Maximum gap near the Fermi level and substitution energy of point defects in crystals that contain silicon

Calculated maximum gap near the Fermi level and substitution energy of 14 point defects in crystals that contain silicon. Method PBEsol, program GPAW.

```
crystal     crystal structure                                                               defect  max. gap near the Fermi level (eV)  substitution energy (eV)
SiO2                     C2/c                                           Al-doped, cell of 24 atoms                               5.386                     2.399
Si3Ge3N8                   Pm                                            B-doped, cell of 28 atoms                               3.308                     3.019
Si3Ge2SnN8                 Pm                                           Al-doped, cell of 28 atoms                               2.575                    −1.059
Mg2SiSnN4                 I-4                                           Ge-doped, cell of 32 atoms                               2.319                    −0.857
TiSi4C5                    Cm                                            B-doped, cell of 30 atoms                               1.270                     2.628
SiC                      P3m1                                            N-doped, cell of 40 atoms                               1.090                    −0.628
ZnSiAs2                 I-42d                                           Ga-doped, cell of 32 atoms                               1.061                     0.177
SnSiO4                   Cmmm                                           Sb-doped, cell of 24 atoms                               0.865                     4.431
TiSiC2                   P3m1                                            P-doped, cell of 48 atoms                               0.513                     0.001
Si7Ge                      Cm                                            P-doped, cell of 32 atoms                               0.448                     0.128
Si3GeSn                    Cm                                           Sb-doped, cell of 30 atoms                               0.445                     0.613
SiGe2                    C2/m  Ga-doped, +0.5% biaxial strain in the (001) plane, cell of 36 atoms                               0.341                     0.179
Si7Ge3                    R3m                                           Sb-doped, cell of 30 atoms                               0.308                     0.946
Si4Ge5Sn                   Cm                                           Ga-doped, cell of 30 atoms                               0.252                    −0.004
```

Sb-doped SnSiO4 tops the table in substitution energy with 4.431 eV, and Al-doped Si3Ge2SnN8 comes last with −1.059 eV. Maximum gap near the Fermi level and substitution energy show no clear relation in this table.

The defects are neutral, and their energies refer to atoms exchanged with the pure elements.